### Crystals of space group Amm2: bulk modulus and volume per atom

Listed below are the bulk modulus and volume per atom of 9 crystals of space group Amm2. The numbers come from calculations with PET-OMat-S as the method and UPET as the code.

| crystal | bulk modulus (GPa) | volume per atom (Å³) |
|---|---|---|
| SrZrGa2Pb2 | 39.75 | 27.281 |
| In5Cu3Sn3Sb | 46.82 | 24.730 |
| CuAg3Au2Sn2 | 83.17 | 18.740 |
| Ti2TaNi3Ge3 | 162.75 | 14.120 |
| TiVSi4 | 141.93 | 13.734 |
| ZrHf2Ti5N4 | 189.41 | 13.694 |
| Co3Cu3Sb2 | 123.28 | 13.569 |
| NbCo4Ir2W | 262.45 | 13.018 |
| Fe4NiPdPt2B4 | 199.32 | 10.374 |

The highest bulk modulus in this set belongs to NbCo4Ir2W (262.45 GPa) and the lowest to SrZrGa2Pb2 (39.75 GPa). Crystals with a larger volume per atom tend to have a lower bulk modulus. Ti2TaNi3Ge3 and Co3Cu3Sb2 go against this tendency: Ti2TaNi3Ge3 has the larger volume per atom (14.120 Å³ against 13.569 Å³), yet its bulk modulus is higher, 162.75 GPa against 123.28 GPa. Averaged over the 3 crystals that contain copper, the bulk modulus is 84.42 GPa, and over the remaining ones it is 165.94 GPa.